## Computed values of band gaps for crystals that contain zinc

For this report, the band gaps of 9 crystals that contain zinc were calculated with PW91 using Quantum ESPRESSO, and the results are collected in the following table. Before these calculations, the structures of the crystals had been relaxed with a different method, PBE. The mean atomic mass in the table is not a result of the calculations, since it follows directly from the chemical formula.

```
crystal	mean atomic mass (u)	band gap (eV)
HfZn4Si2GeN8 (P1)	43	2.380
ZnCl2 (rutile)	45	2.933
ZnS (R3m)	49	1.990
ZnS (P6_3mc)	49	2.001
Mg2Zn3SnSe3S3 (P31m)	58	0.832
Zn3TeS2 (I-4m2)	65	1.026
Zn3TeSeS (P3m1)	72	0.306
Zn4CdSe5 (I-4m2)	77	0.875
ZnHgTeSe (P3m1)	118	0.000
```

The band gap ranges from 0.000 eV for ZnHgTeSe, which has the smallest band gap, up to 2.933 eV for ZnCl2, which has the largest band gap. There is a tendency in the table for a higher mean atomic mass to go together with a smaller band gap, even if not every crystal fits it.

When ZnCl2 and HfZn4Si2GeN8 are compared, the tendency is reversed: ZnCl2 has the higher mean atomic mass, 45 u against 43 u, yet its band gap is larger, 2.933 eV against 2.380 eV. Among the 4 crystals that contain selenium, the band gap averages 0.503 eV, whereas the other crystals average 2.066 eV.

The band gaps from PW91 are usually smaller than the measured band gaps.